Volume per atom, density and formation energy of crystals of space group P4/mmm that contain germanium

The volume per atom, density and formation energy of 10 crystals of space group P4/mmm that contain germanium follow. They were calculated with CP2K, using PBE. Mean atomic mass comes from the chemical formula alone, not from the calculations.

| crystal | volume per atom (Å³) | density (g/cm³) | mean atomic mass (u) | formation energy (eV/atom) |
|---|---|---|---|---|
| MgGeTeSe | 24.525 | 5.1 | 75.9 | -0.560 |
| TaWGe2 | 17.648 | 12.0 | 127.5 | 0.521 |
| NbMoGe4 | 16.160 | 8.2 | 79.9 | -0.201 |
| Pt8Si3Ge | 16.159 | 14.7 | 143.1 | -0.579 |
| NbWGe4 | 16.116 | 9.7 | 94.5 | -0.065 |
| TaWGe4 | 16.015 | 11.3 | 109.2 | -0.011 |
| Ti2SiGe | 15.322 | 5.3 | 49.1 | -0.477 |
| VWGe4 | 15.271 | 9.5 | 87.6 | 0.006 |
| CdRe6GeC2 | 13.823 | 15.9 | 132.6 | 0.552 |
| TiGe2SnO6 | 12.636 | 5.4 | 40.8 | -1.417 |

The mean atomic mass does not predict the volume per atom here. No clear tendency is visible. The largest volume per atom belongs to MgGeTeSe, at 24.525 Å³. The smallest volume per atom belongs to TiGe2SnO6, at 12.636 Å³.